Density and formation energy of crystals that contain indium

Each row gives one of 10 crystals that contain indium, with the density and formation energy calculated with PET-MAD-S 1.6+D3(BJ) in UPET.

\begin{tabular}{lrrr}
\hline
crystal & structure & density (g/cm³) & formation energy (eV/atom) \\
\hline
AlGaInAs3 & P3m1 & 4.97 & -0.4466 \\
Sc3AlInN5 & Cm & 5.29 & -1.6207 \\
AlGaIn2Sb4 & Pmm2 & 5.36 & -0.1970 \\
Ga5InAs6 & P3m1 & 5.40 & -0.4016 \\
Ga5InSbAs5 & P3m1 & 5.46 & -0.3686 \\
In2CdSe4 & I-4 & 5.47 & -0.7268 \\
InAlN2 & Pna2\_1 & 5.60 & -0.9170 \\
GaInSb2 & R3m & 5.65 & -0.1869 \\
Y2ScInN4 & I-4m2 & 6.16 & -1.5833 \\
Ga3InN4 & Cm & 6.44 & -0.5403 \\
\hline
\end{tabular}

Across these crystals, the density gives no clear guide to the formation energy. A mean density of 5.87 g/cm³ holds for the 4 crystals that contain nitrogen, and one of 5.38 g/cm³ for the others.